PET-OMat-S calculations with UPET were performed for 18 crystals that contain hafnium, and the resulting mean nearest-neighbour distance and density are given in the table. The mean atomic mass column is determined by the formula of each crystal, not by the calculations.

\begin{tabular}{lrrrr}
\hline
crystal & structure & mean atomic mass (u) & mean nearest-neighbour distance (Å) & density (g/cm³) \\
\hline
HfPd3 & Cu3Au type & 124 & 2.8334 & 12.8 \\
Zr3HfIn6Au6 & I-42m & 145 & 3.0247 & 11.8 \\
Hf2CoNiPt2Si4 & Cm & 98 & 2.4358 & 11.0 \\
HfMnZn & Ama2 & 100 & 2.5293 & 10.9 \\
Hf2TiCN2 & I4/mmm & 74 & 2.2115 & 10.9 \\
Hf2Nb3N5 & P-6m2 & 71 & 2.2574 & 10.3 \\
ZrHfMo2N4 & Pmm2 & 65 & 2.1882 & 9.9 \\
HfAl2WN4 & P3m1 & 59 & 2.0946 & 9.8 \\
Hf3VO8 & Amm2 & 60 & 2.0194 & 9.1 \\
HfTiGe2 & Pmmn & 93 & 2.6678 & 8.8 \\
Zr3Hf2TiN4 & Cm & 73 & 2.1944 & 8.8 \\
HfTiVN3 & P3m1 & 53 & 2.1420 & 8.7 \\
Hf2Ti3W3Si8 & Pmm2 & 80 & 2.6034 & 8.4 \\
Hf3P2Se2S & Amm2 & 98 & 2.5856 & 8.0 \\
Y2ZrHf2Ti3 & Fmm2 & 96 & 2.9901 & 7.0 \\
HfTiSi2 & R-3m & 71 & 2.5833 & 6.6 \\
HfSi2Ge3 & P3m1 & 75 & 2.4583 & 5.2 \\
HfO2 & P3\_121 & 70 & 1.9502 & 4.7 \\
\hline
\end{tabular}

The mean nearest-neighbour distances range from 1.9502 Å for HfO2 to 3.0247 Å for Zr3HfIn6Au6. In most cases, the mean atomic mass is higher where the mean nearest-neighbour distance is larger. One counterexample is found in HfTiGe2, whose mean nearest-neighbour distance is larger than that of HfMnZn (2.6678 Å against 2.5293 Å) while its mean atomic mass is lower (93 u against 100 u). A close match in mean nearest-neighbour distance between Zr3HfIn6Au6 (3.0247 Å) and Y2ZrHf2Ti3 (2.9901 Å) is not reflected in the mean atomic mass, which amounts to 145 u and 96 u, respectively.